## Computed minimum direct gaps across crystals that contain titanium

Below are the minimum direct gaps for 8 crystals that contain titanium, calculated with PBEsol0 as implemented in PySCF. The geometries used here come from an earlier relaxation with PBEsol. The mean atomic mass given in the table is derived from the formula alone.

\begin{tabular}{lrrr}
\hline
crystal & structure & minimum direct gap (eV) & mean atomic mass (u) \\
\hline
TiSiO4 & F-43m & 6.777 & 23.3 \\
TiO2 & I4\_1/amd & 4.661 & 26.6 \\
SrTiO3 & cubic perovskite & 4.362 & 36.7 \\
BaTiO3 & cubic perovskite & 3.947 & 46.6 \\
PbTiO3 & cubic perovskite & 3.418 & 60.6 \\
TiPtSi & half-Heusler & 3.508 & 90.3 \\
TiPtGe & half-Heusler & 3.382 & 105.2 \\
TiPtSn & half-Heusler & 3.007 & 120.6 \\
\hline
\end{tabular}

Of all the entries, TiSiO4 shows the largest minimum direct gap (6.777 eV) and TiPtSn the smallest (3.007 eV). Crystals with a higher mean atomic mass tend to have a smaller minimum direct gap, though the trend is not strict.

This does not hold for TiPtSi and PbTiO3: the mean atomic mass of TiPtSi is higher (90.3 u compared with 60.6 u), but its minimum direct gap is larger, 3.508 eV against 3.418 eV. The minimum direct gap decreases monotonically through TiPtSi 3.508 eV, TiPtGe 3.382 eV, TiPtSn 3.007 eV, which differ only by one element moving down its group. The mean minimum direct gap is 4.633 eV over the 5 crystals that contain oxygen and 3.299 eV over the others.